## Overview of point defects in crystals that contain oxygen with calculated change in volume per atom, distance to the site's neighbours and maximum gap near the Fermi level

The values in this table come from PBE calculations in VASP 6.6.1 and cover the change in volume per atom, distance to the site's neighbours and maximum gap near the Fermi level of 9 point defects in crystals that contain oxygen.

```
crystal    crystal structure                                             defect  change in volume (%)  mean distance to neighbours (Å)  max. gap near the Fermi level (eV)
Li2NbSbO6                 R3                         Pb-doped, cell of 40 atoms                   6.0                             2.52                                 1.4
LaYAl2O6                 R32                         Sr-doped, cell of 40 atoms                   0.7                             2.48                                 4.5
BaTiO3                  Amm2  5.56% Cl, +0.5% biaxial strain in the (001) plane                   1.2                             2.43                                 2.1
LiCuO                 I4/mmm                         Zn-doped, cell of 36 atoms                   1.3                             2.35                                 0.8
ZnSnO3                   R32                                             25% Ag                   3.1                             2.24                                 0.4
LuAl3O6                   R3                         In-doped, cell of 40 atoms                  -0.2                             2.21                                 4.2
AlCuO2                  R-3m                         Au-doped, cell of 28 atoms                   5.4                             2.20                                 0.9
ZrO2                P4_2/nmc                                           12.5% Ta                  -0.7                             2.00                                 3.8
SiO2                      C2                         Ge-doped, cell of 24 atoms                   1.1                             1.76                                 5.1
```

The largest change in volume per atom belongs to Pb-doped Li2NbSbO6 (6.0 %), the smallest to ZrO2 with 12.5% Ta (-0.7 %). Ranking the crystals by change in volume per atom and by maximum gap near the Fermi level gives broadly opposite orders, with a larger change in volume per atom usually meaning a smaller maximum gap near the Fermi level. Counter to this tendency, the maximum gap near the Fermi level of Ge-doped SiO2 (5.1 eV) is larger than that of ZrO2 with 12.5% Ta (3.8 eV), even though the change in volume per atom of Ge-doped SiO2 is larger (1.1 % vs -0.7 %).